Calculated work function and surface energy for films with (10-10) faces

The table lists work function and surface energy for 14 films with (10-10) faces. All values were calculated with PBEsol in VASP.

| crystal | crystal structure | film | work function (eV) | surface energy (J/m²) |
|---|---|---|---|---|
| Pb5Sb(10-10) | R32 | 6.9 Å | 3.667 | 0.331 |
| MnPdTe2(10-10) | P-3m1 | 10.7 Å | 4.803 | 0.550 |
| NiCuSb2(10-10) | P-3m1 | 3.5 Å | 4.794 | 0.723 |
| Mg5Pb(10-10) | P-62m | 4.8 Å | 3.574 | 0.787 |
| CrPtTe4(10-10) | P-3m1 | 13.7 Å | 5.032 | 0.791 |
| AuPd(10-10) | R-3m | 4.9 Å | 5.537 | 1.551 |
| MoP(10-10) | NiAs type | 11.1 Å | 4.823 | 1.684 |
| NiRu(10-10) | R-3m | 5.2 Å | 4.848 | 2.914 |
| Zr3C2N(10-10) | P-31m | 4.9 Å | 3.254 | 2.947 |
| VBe2(10-10) | P6_3/mmc | 7.5 Å | 4.197 | 3.015 |
| Ta2WN3(10-10) | P-62m | 4.5 Å | 4.514 | 3.144 |
| LuSc2N3(10-10) | P-3m1 | 5.6 Å | 3.856 | 3.374 |
| Ti3CN2(10-10) | P-3m1 | 5.2 Å | 3.808 | 3.385 |
| W2Mo(10-10) | CdI2 type | 7.7 Å | 4.477 | 3.789 |

AuPd(10-10) has the largest work function, at 5.537 eV. Zr3C2N(10-10) has the smallest, at 3.254 eV. Knowing the work function of a crystal here does not help to guess its surface energy. The mean work function is 3.858 eV for the 4 crystals that contain nitrogen, and 4.575 eV for the others. Compare NiCuSb2(10-10) and NiRu(10-10). The work function is almost equal (4.794 eV, 4.848 eV). The surface energy is not (0.723 J/m², 2.914 J/m²).